**Comparing density of states near the Fermi level and net spin moment per atom among crystals of three elements**

For 14 crystals of three elements, the density of states near the Fermi level and net spin moment per atom were computed with PBEsol. The program used was Quantum ESPRESSO. The table summarises the results.

| crystal | structure | DOS within 0.2 eV of the Fermi level (states/eV per atom) | net moment per atom (μB) |
|---|---|---|---|
| Al2FeIr | Heusler | 0.642 | 0.06 |
| Nb2MnB2 | P4/mbm | 0.539 | 0.08 |
| Rh2Pb2O5 | P4/mmm | 0.747 | 0.18 |
| VFe2Si | Heusler | 0.939 | 0.19 |
| ZnCuO2 | P-4m2 | 0.621 | 0.20 |
| FeSiGe | Ima2 | 0.469 | 0.34 |
| Ni3Pd2Pt3 | Pmmm | 1.634 | 0.43 |
| MnNiP | P-62m | 0.599 | 0.75 |
| Co3Ni2Ru | Pmmm | 1.256 | 1.01 |
| Mn2Ni2N | Cmmm | 0.758 | 1.18 |
| MnFeAs | P-62m | 0.562 | 1.41 |
| Fe3Co2Ni3 | P-4m2 | 0.750 | 1.62 |
| Mn3CuO4 | R-3m | 0.475 | 1.65 |
| Fe2CoNi | Cmcm | 0.853 | 1.93 |

If we compare net spin moment per atom and density of states near the Fermi level, no consistent pattern emerges in this set. Averaged over the 3 crystals that contain cobalt, the net spin moment per atom comes to 1.52 μB, compared with 0.59 μB for the others.